## Table of Young's modulus, mean nearest-neighbour distance and bulk modulus for crystals of space group Pm that contain nitrogen

Listed here are 11 crystals of space group Pm that contain nitrogen together with their Young's modulus, mean nearest-neighbour distance and bulk modulus, as calculated in VASP 6.6.1 at the PBEsol level.

\begin{tabular}{lrrr}
\hline
crystal & Young's modulus (GPa) & mean nearest-neighbour distance (Å) & bulk modulus (GPa) \\
\hline
Sr3CaBr2N2 & 78.1 & 2.68 & 52 \\
YScAlGaN4 & 111.2 & 1.97 & 149 \\
Hf5GeN8 & 121.0 & 1.99 & 132 \\
YAlIn2N4 & 126.3 & 2.04 & 139 \\
YGaIn2N4 & 127.5 & 2.07 & 136 \\
MgScGaSnN4 & 150.8 & 2.01 & 142 \\
ScZnAlSnN4 & 163.1 & 1.98 & 156 \\
Si3Ge2SnN8 & 198.4 & 1.78 & 155 \\
ScAlGa2N4 & 203.9 & 1.93 & 176 \\
ScAlB2N4 & 264.0 & 1.65 & 219 \\
Al5GaN6 & 293.6 & 1.90 & 200 \\
\hline
\end{tabular}

The highest bulk modulus here belongs to ScAlB2N4 (219 GPa), and the lowest to Sr3CaBr2N2 (52 GPa). Crystals with a higher bulk modulus generally have a higher Young's modulus as well, though not without exception. YScAlGaN4 does not follow this pattern: its bulk modulus is higher than that of YGaIn2N4 (149 GPa against 136 GPa), yet its Young's modulus is lower (111.2 GPa against 127.5 GPa).